# Calculated transverse speed of sound and shear modulus for crystals of space group Amm2 that contain germanium

This table collects calculated transverse speed of sound and shear modulus for 17 crystals of space group Amm2 that contain germanium. The method throughout is PET-OMAD-S, and the program is UPET 0.3.1.

```
crystal     transverse speed of sound (km/s)  shear modulus (GPa)
Ca2AgGe                                2.051                   18
GeSnSbCl                               1.851                   21
La2SiGe                                1.909                   22
Si7Ge                                  4.224                   49
Ti2Pd3WGe3                             2.468                   61
Ti2VPd3Ge3                             2.732                   63
Ti10SiGe5                              3.506                   71
WGeO5                                  3.604                   84
ZrWSi3Ge                               3.507                   98
Ta2Si3Ge                               3.296                  106
V2Si3Ge                                4.668                  121
NbWSi2Ge2                              3.792                  130
NbWSi3Ge                               4.011                  136
W2SiGe3                                3.529                  146
WMoSi2Ge2                              3.955                  148
Mo2Si3Ge                               4.608                  150
WMoSi3Ge                               4.209                  156
```

Among these crystals the shear modulus is highest for WMoSi3Ge and lowest for Ca2AgGe, with values of 156 GPa and 18 GPa. The transverse speed of sound and the shear modulus tend to go together here. Where the transverse speed of sound is higher, the shear modulus is mostly higher as well.

One exception is Si7Ge. Its transverse speed of sound is higher than that of Ta2Si3Ge (4.224 km/s against 3.296 km/s), yet its shear modulus is lower (49 GPa against 106 GPa). A similar transverse speed of sound does not guarantee a similar shear modulus. For Si7Ge and WMoSi3Ge the transverse speed of sound is 4.224 km/s and 4.209 km/s, while the shear modulus is 49 GPa and 156 GPa. Averaged over the 3 crystals that contain molybdenum, the shear modulus is 151 GPa, compared with 80 GPa for the rest.